## Calculated formation energy, minimum optical phonon frequency and mean nearest-neighbour distance for crystals of space group P-6m2

The table lists formation energy, minimum optical phonon frequency and mean nearest-neighbour distance for 7 crystals of space group P-6m2, all calculated with WC in SIESTA 5.4.2.

```
crystal    formation energy (eV/atom)  min. optical phonon at Γ (cm⁻¹)  mean nearest-neighbour distance (Å)
K2ZnCdBi2                      -0.228                              -41                                3.106
Al3In                           0.124                               31                                2.869
CaLiGa                         -0.300                               47                                2.913
Al3Hg                          -0.030                               60                                2.833
CaLiSn                         -0.639                               66                                2.960
AlGaIn2O6                      -2.093                               89                                1.970
Al3Ag                          -0.032                               89                                2.804
```

Taking only the 4 crystals that contain aluminium gives a mean minimum optical phonon frequency of 67 cm⁻¹. All other entries give 24 cm⁻¹. There is a general tendency here for a higher minimum optical phonon frequency to go with a smaller mean nearest-neighbour distance. CaLiSn goes against this: its minimum optical phonon frequency is higher than that of Al3In (66 cm⁻¹ against 31 cm⁻¹), yet its mean nearest-neighbour distance of 2.960 Å is larger than the 2.869 Å of Al3In. Frequencies listed as negative are imaginary. Where they occur, the structure is not stable in this form.